Listed here are 9 point defects in crystals that contain thallium, each with its density of states near the Fermi level and change in volume per atom as calculated in VASP 6.6.1 at the r2SCAN level.

```
crystal	crystal structure	defect	DOS within 0.4 eV of the Fermi level (states/eV per atom)	change in volume (%)
InTl	R-3m	6.25% Cd	0.6	0.22
TlCu2Se2	I4/mmm	10% S	0.5	-0.94
InTlBi2	Pmma	25% Mg	0.5	-1.83
Tl5Te3	I4/mcm	P-doped, cell of 32 atoms	0.4	-0.15
BaMg2Tl	Heusler	Zn-doped, cell of 32 atoms	0.4	-1.03
TlCu2Te2	I4/mmm	Cd-doped, cell of 25 atoms	0.4	3.23
YMgTl	P-62m	16.7% Al	0.3	-1.05
Hf2TlC	P6_3/mmc	25% S	0.3	3.16
Li5Tl2	R-3m	Ag-doped, cell of 28 atoms	0.3	-1.55
```

In this table the change in volume per atom and the density of states near the Fermi level show no clear relation to each other. The change in volume per atom ranges from -1.83 % for InTlBi2 with 25% Mg up to 3.23 % for Cd-doped TlCu2Te2.